## Maximum lasting d-shell moment and maximum instantaneous d-shell moment for crystals of three elements

For 9 crystals of three elements, the maximum lasting d-shell moment and maximum instantaneous d-shell moment were calculated in w2dynamics 1.1.5 on the bands of Quantum ESPRESSO 7.5 at the PBEsol+DMFT level and are listed in the table. The geometries used here were relaxed with PBEsol in a separate step. DMFT describes the paramagnet at 600 K.

```
crystal	max. lasting moment of a d shell (μB)	max. instantaneous moment of a d shell (μB)
HfPdSi (Pnma)	0.0	0.8
Hf2Nb4C3 (C2/m)	0.1	1.7
AgPtMo6 (Pm-3)	0.1	1.8
BaCu3O4 (Cmmm)	0.4	0.9
Zn3CuO4 (Pm-3m)	0.9	1.0
Ti3VS6 (R-3)	2.1	2.5
FeNiPt2 (P2/m)	2.7	2.9
BaMn2Pb2 (I4/mmm)	3.7	3.8
Fe2Sb2O7 (C2/m)	3.9	3.9
```

The maximum lasting d-shell moment mostly follows the maximum instantaneous d-shell moment. A crystal whose maximum instantaneous d-shell moment is larger usually also has a larger maximum lasting d-shell moment. An exception appears with AgPtMo6, whose maximum instantaneous d-shell moment of 1.8 μB exceeds that of Zn3CuO4 (1.0 μB). Its maximum lasting d-shell moment, 0.1 μB, is nevertheless smaller than that of Zn3CuO4, 0.9 μB. Of all entries, Fe2Sb2O7 reaches the largest maximum lasting d-shell moment with 3.9 μB, while HfPdSi stays at 0.0 μB, the smallest value listed.